### Crystals of four elements: volume per atom and density

We calculated the volume per atom and density of 16 crystals of four elements with r2SCAN+SOC, using VASP. The results are shown in the table below. The mean atomic mass in the table comes from the formula of each crystal, not from the calculations.

```
crystal      structure  volume per atom (Å³)  mean atomic mass (u)  density (g/cm³)
NaCSN              R3m                 19.37                  20.3              1.7
NaCNO              R3m                 13.83                  16.3              2.0
NaSeCN             R3m                 21.49                  32.0              2.5
AlB2PN2           P3m1                  9.56                  17.9              3.1
GaB2PN2           P3m1                  9.77                  25.1              4.3
InB2PN2           P3m1                 11.12                  32.6              4.9
Sc2AlGaN4       P4/mmm                 10.32                  30.3              4.9
Mg2HgTe2Se       I-4m2                 31.54                  97.2              5.1
AlIn2Sb2As          Pm                 30.89                  95.8              5.2
SrCaOsH6         F-43m                 11.42                  36.0              5.2
MgCd4Te3Se2      I-4m2                 31.96                 101.5              5.3
Sc2AlInN4       P4/mmm                 11.14                  36.0              5.4
GeSnTeS         P4/mmm                 25.88                  87.8              5.6
MgPb4Te3Se2      I-4m2                 39.94                 139.4              5.8
Sn3PbSeS3       P4/mmm                 25.58                  92.3              6.0
Sn3PbSe3S       P4/mmm                 26.91                 104.0              6.4
```

Of all the crystals in the table, MgPb4Te3Se2 has the largest volume per atom, at 39.94 Å³, and AlB2PN2 has the smallest volume per atom, at 9.56 Å³. The mean atomic mass and the volume per atom tend to go together here. In most cases, a crystal whose mean atomic mass is higher also has a volume per atom that is larger, although there can be exceptions.

InB2PN2 does not follow this pattern. Its mean atomic mass of 32.6 u is higher than the 20.3 u of NaCSN, yet its volume per atom, 11.12 Å³, is smaller than that of NaCSN (19.37 Å³). Likewise, Sc2AlGaN4 and NaCNO do not fit the tendency. The mean atomic mass of Sc2AlGaN4 (30.3 u) is higher than that of NaCNO (16.3 u), while the volume per atom of Sc2AlGaN4 (10.32 Å³) is smaller than the volume per atom of NaCNO (13.83 Å³). On average, the volume per atom is 34.48 Å³ for the 3 crystals that contain magnesium and 17.48 Å³ for all the others.